## Results for crystals of four elements, net spin moments per atom

For 10 crystals of four elements, I calculated net spin moments per atom with r2SCAN in VASP 6.6.1, and the table collects them. For the structures themselves, a prior relaxation with PBE+U was used. Mean atomic mass in the table comes from the formula, not from the calculations.

| crystal | mean atomic mass (u) | net moment per atom (μB) |
|---|---|---|
| Nb2ZnCo2O8 (C2/c) | 38 | 0.00 |
| K2YV5O15 (Cmmm) | 29 | 0.00 |
| Sr3VSnO7 (I4mm) | 45 | 0.00 |
| Ca2VAsO6 (Cmc2_1) | 30 | 0.00 |
| Sr4MnWO8 (Cmmm) | 51 | 0.00 |
| Rb2CrW5O18 (Cmmm) | 55 | 0.08 |
| Ba4MnRe2O12 (R-3m) | 62 | 0.26 |
| Sr2LaCr2O7 (I4mm) | 44 | 0.42 |
| Ba3YFeO6 (R-3c) | 59 | 0.46 |
| Li4V3Mn3O12 (F222) | 24 | 0.73 |

There's no obvious connection between mean atomic mass and net spin moment per atom in these numbers.